This table contains 9 crystals of two elements. Their Fermi velocity and density of states near the Fermi level were not taken from experiment but calculated with PBEsol in PySCF. Prior to these calculations, all structures were relaxed with r2SCAN.

```
crystal,mean Fermi velocity (×10⁵ m/s),DOS within 0.2 eV of the Fermi level (states/eV per atom)
MoC (WC type),5.650,0.214
Pt2Ge (I4/mmm),10.238,0.271
GeC (rock salt),6.893,0.420
AuSn (P4/mmm),12.210,0.429
YS (rock salt),9.045,0.440
MnGa2 (P4/mmm),4.686,0.451
NbMo3 (Cmmm),7.196,0.500
HfAl (Cmcm),4.709,0.575
NbW (Cmmm),7.488,0.630
```

Within this set of crystals, the density of states near the Fermi level cannot be inferred from the Fermi velocity, since no clear connection between the two is present. The Fermi velocity ranges from 4.686 ×10⁵ m/s for MnGa2 to 12.210 ×10⁵ m/s for AuSn.